A table of static permittivity, band gap and mean nearest-neighbour distance for crystals that contain selenium

We look at 14 crystals that contain selenium in this table. The columns hold the static permittivity, band gap and mean nearest-neighbour distance. Every value was calculated with VASP 6.6.1 using PBE+D3(BJ).

```
crystal    structure  static relative permittivity  band gap (eV)  mean nearest-neighbour distance (Å)
SiSeS           Ima2                           6.1           2.00                               2.1941
SiSeS           Pbcm                           6.2           1.98                               2.1929
SiSe2           Ibam                           7.0           1.48                               2.2967
MgSe     zinc blende                           7.0           2.72                               2.5597
Al4SeS3         P3m1                           8.1           1.29                               2.3454
Al2SeS         P-3m1                           8.3           1.22                               2.3817
TeSeO6            C2                           8.4           2.00                               1.8594
SeO3            C2/m                           9.2           2.11                               1.8413
ZnSe     zinc blende                          10.1           1.30                               2.4517
ZnSe          P4/nmm                          12.7           1.54                               2.5187
WSe2             R3m                          13.4           0.90                               2.5360
MoSeS            R3m                          14.4           0.67                               2.4439
MoSe2       P6_3/mmc                          14.8           0.73                               2.5278
MoSe2            R3m                          15.1           0.74                               2.5279
```

Now compare static permittivity and band gap. Crystals with a higher static permittivity mostly have a smaller band gap. This is a tendency, not a strict rule. Here is a case that breaks the rule. SeO3 has a static permittivity of 9.2, SiSe2 one of 7.0. So the static permittivity is higher for SeO3. Its band gap is 2.11 eV, though, and that is larger than 1.48 eV for SiSe2. Split the table in two. The 3 crystals that contain molybdenum have a mean static permittivity of 14.8. The others have a mean of 8.8.